# Comparing maximum atomic spin moment and gap between filled and empty levels in point defects in crystals that contain antimony

The table below collects the maximum atomic spin moment and gap between filled and empty levels for 8 point defects in crystals that contain antimony, computed with PBE+D3(BJ) in GPAW 26.7.0.

```
crystal,crystal structure,defect,max. spin moment of an atom (μB),gap between filled and empty levels (eV)
NbSbI4Cl4,Imm2,"I vacancy (1-fold site), cell of 29 atoms",0.3,0.16
SbI3Cl8,P-1,16.7% Se,0.2,0.10
Sb2TeSeS,R3m,"Si-doped, cell of 35 atoms",0.2,0.09
BiSbTe2,P3m1,"Mo-doped, cell of 36 atoms",2.0,0.00
Bi5SbTe6,P3m1,"Bi vacancy (site 2 of 5), cell of 35 atoms",0.0,0.00
Sb2Se3,Pnma,12.5% Ti,0.6,0.00
ScSb3Te6,R3m,"Te vacancy (site 3 of 6), cell of 29 atoms",0.0,0.00
Bi3SbTe4Se2,R3m,"Mn-doped, cell of 30 atoms",3.7,0.00
```

There is no obvious connection in this table between the gap between filled and empty levels of a crystal and its maximum atomic spin moment. Here's one grouping: 3 crystals that contain bismuth, with a mean maximum atomic spin moment of 1.9 μB, and the others, with a mean of 0.3 μB.